## Young's modulus and effective electron mass of crystals that contain magnesium

The table below has 11 crystals that contain magnesium in it. The columns are Young's modulus and effective electron mass. None of it is measured. It all comes from PBEsol runs in VASP 6.6.1.

```
crystal	structure	Young's modulus (GPa)	electron mass (mₑ)
MgBe3O4	Pm	231	0.49
Mg4SiGeO8	P3m1	166	0.41
La2MgSiO6	R-3	159	0.96
MgZn4O5	I-4m2	111	0.18
CaMg2P2	P-3m1	105	0.39
MgZn3F8	Immm	104	0.46
Mg2ZnCdO4	P-4m2	94	0.24
Mg2ZnTe3	I-4m2	39	0.14
Mg2HgTe2Se	I-4m2	36	0.09
Mg6As2PBr3	R32	36	0.20
CaMgAsBr	Pmm2	13	0.19
```

For the Young's modulus, the two ends are MgBe3O4 at 231 GPa and CaMgAsBr at 13 GPa. Now compare the effective electron mass with the Young's modulus. A larger effective electron mass mostly comes with a higher Young's modulus. But look at Mg2ZnCdO4 and MgZn4O5. Mg2ZnCdO4 has the larger effective electron mass, 0.24 mₑ against 0.18 mₑ. Yet its Young's modulus is lower: 94 GPa against 111 GPa. Put CaMgAsBr and Mg2ZnTe3 side by side as well. Effective electron mass: 0.19 mₑ for CaMgAsBr, 0.14 mₑ for Mg2ZnTe3. So CaMgAsBr is the one with the larger effective electron mass. Young's modulus: 13 GPa for CaMgAsBr, 39 GPa for Mg2ZnTe3. Here the Young's modulus of CaMgAsBr is the lower one. Mean Young's modulus: 152 GPa for the 5 crystals that contain oxygen, 56 GPa for the others.